Volume per atom and density of crystals with the rock-salt structure

Here you find 9 crystals with the rock-salt structure with their volume per atom and density, all calculated with PBEsol+D3(BJ) using GPAW 26.7.0.

```
crystal  volume per atom (Å³)  density (g/cm³)
SnTe                     29.6             6.92
PbS                      24.7             8.06
SnAs                     22.4             7.18
MgS                      16.7             2.80
HfN                      11.2            14.27
TaC                      10.7            14.93
TaN                      10.2            15.79
FeO                       9.5             6.26
NiO                       8.8             7.06
```

- Among these crystals, knowing the density tells me little about the volume per atom.
- The density follows from two numbers: the mean atomic mass and the volume per atom. Mass in u divided by volume in Å³, times 1.6605, gives the density in g/cm³.
- The density of SnAs (7.18 g/cm³) is close to that of NiO (7.06 g/cm³). Their volumes per atom, 22.4 Å³ and 8.8 Å³, differ clearly.